Point defects in crystals that contain gold: defect formation energy and density of states near the Fermi level

This table covers 8 point defects in crystals that contain gold. For each crystal it gives the defect formation energy and density of states near the Fermi level. The values come from calculations with PBEsol, run in VASP 6.6.1.

| crystal | crystal structure | defect | defect formation energy (eV) | DOS within 0.4 eV of the Fermi level (states/eV per atom) |
|---|---|---|---|---|
| Li4Au2SiSn | R3m | Au vacancy (11-fold site), cell of 31 atoms | 1.78 | 0.27 |
| InAg9AuSn | P4mm | Ag vacancy (next to 8 Ag and 4 Au), cell of 23 atoms | 0.88 | 0.30 |
| AuPt | R-3m | Au vacancy, cell of 31 atoms | 0.83 | 0.75 |
| Y2CuAuSb4 | P-4m2 | Cu-on-Y antisite, cell of 32 atoms | 3.91 | 0.35 |
| Ag3Au | P-6m2 | Au vacancy, cell of 35 atoms | 0.88 | 0.31 |
| Co3Au | Cu3Au type | Au-on-Co antisite, cell of 32 atoms | -0.19 | 1.10 |
| LaAu | Cmcm | La vacancy, −0.5% biaxial strain in the (001) plane, cell of 23 atoms | 2.68 | 0.84 |
| NaAu2 | cubic Laves | Na-on-Au antisite, cell of 24 atoms | 0.06 | 0.26 |

In this table, the density of states near the Fermi level and the defect formation energy show no clear relation. The density of states near the Fermi level ranges from 0.26 states/eV per atom for the Na-on-Au antisite in NaAu2 to 1.10 states/eV per atom for the Au-on-Co antisite in Co3Au.

The defect energies are for neutral defects. The atoms involved are exchanged with the pure elements.